Here we look at 15 bromine-doped crystals. For each one, MACE-MPA-0+D3(BJ) calculations in MACE gave the substitution energy and distance to the site's neighbours shown in the table.

```
crystal     crystal structure                             defect  substitution energy (eV)  mean distance to neighbours (Å)
Bi2S3                       –  Br-doped, sheet, cell of 30 atoms                    −0.686                           3.1346
BiSbTe2S                  R3m         Br-doped, cell of 35 atoms                    −0.085                           3.1309
ScSbTeSe2                 R3m         Br-doped, cell of 35 atoms                     0.088                           3.0504
Cd3SeS2                  Imm2         Br-doped, cell of 30 atoms                     0.063                           2.8647
Pt2Sn3S10                C2/m         Br-doped, cell of 45 atoms                    −0.189                           2.8384
La2O3                   P-3m1         Br-doped, cell of 45 atoms                     4.413                           2.7647
WMo3Te2Se6               P3m1         Br-doped, cell of 36 atoms                    −0.155                           2.6570
Mo2TeSe3                P-6m2         Br-doped, cell of 36 atoms                    −0.245                           2.6324
WSeS                        –  Br-doped, sheet, cell of 36 atoms                     0.512                           2.6006
WMoSe4                  P-3m1         Br-doped, cell of 36 atoms                     0.562                           2.5987
WMoSe2S2                P-6m2         Br-doped, cell of 24 atoms                     0.900                           2.5909
WSe2                 P6_3/mmc         Br-doped, cell of 24 atoms                     0.362                           2.5795
LiNbO3                    R3c         Br-doped, cell of 40 atoms                     2.926                           2.4987
ZnO               zinc blende         Br-doped, cell of 32 atoms                     2.236                           2.4744
PtO2                CdI2 type         Br-doped, cell of 27 atoms                     1.459                           2.4415
```

Where the substitution energy is higher, the distance to the site's neighbours is usually smaller. Br-doped WSe2 and Br-doped La2O3 break the rule: Br-doped La2O3 has a higher substitution energy (4.413 eV against 0.362 eV) and still a larger distance to the site's neighbours (2.7647 Å against 2.5795 Å). Br-doped ScSbTeSe2 is another exception: its substitution energy is higher than that of Br-doped Mo2TeSe3 (0.088 eV against −0.245 eV), yet its distance to the site's neighbours is larger (3.0504 Å against 2.6324 Å).

The defect energies are for neutral defects, with atoms exchanged with the pure elements.